Computed maximum atomic spin moment and effective hole mass across crystals that contain oxygen

Calculations with PBEsol in VASP provided the maximum atomic spin moment and effective hole mass of 7 crystals that contain oxygen, which are summarized in the table below. Note on the table: the mean atomic mass follows from the formula and is not an output of the calculations.

| crystal | mean atomic mass (u) | max. spin moment of an atom (μB) | hole mass (mₑ) |
|---|---|---|---|
| TaNbCr2O8 (Imm2) | 42.15 | 2.72 | 1.74 |
| MnZnO3 (R-3) | 33.66 | 2.63 | 2.10 |
| TiNi2O4 (spinel) | 32.75 | 1.50 | 1.68 |
| TiNi4SiO8 (F-43m) | 31.34 | 1.52 | 1.61 |
| Mn3ZnO7 (R-3) | 31.11 | 2.76 | 4.73 |
| MgMnO3 (I4/mcm) | 25.45 | 2.48 | 2.32 |
| LiMnPO4 (Pnma) | 22.41 | 4.50 | 3.07 |

There is a general tendency for the effective hole mass to be larger in crystals whose maximum atomic spin moment is larger. An exception is found in TaNbCr2O8 and MgMnO3. The maximum atomic spin moment is 2.72 μB for TaNbCr2O8 and 2.48 μB for MgMnO3, so TaNbCr2O8 has the larger maximum atomic spin moment, while its effective hole mass, 1.74 mₑ, is smaller than that of MgMnO3, 2.32 mₑ. If the table is split into the 4 crystals that contain manganese and the remainder, the mean maximum atomic spin moment is 3.09 μB in the first group and 1.91 μB in the second. Of all entries, TiNi2O4 shows the smallest maximum atomic spin moment, 1.50 μB, and LiMnPO4 the largest, 4.50 μB. The maximum atomic spin moment is almost equal for TaNbCr2O8 (2.72 μB) and Mn3ZnO7 (2.76 μB), whereas the effective hole mass is 1.74 mₑ for the former and 4.73 mₑ for the latter.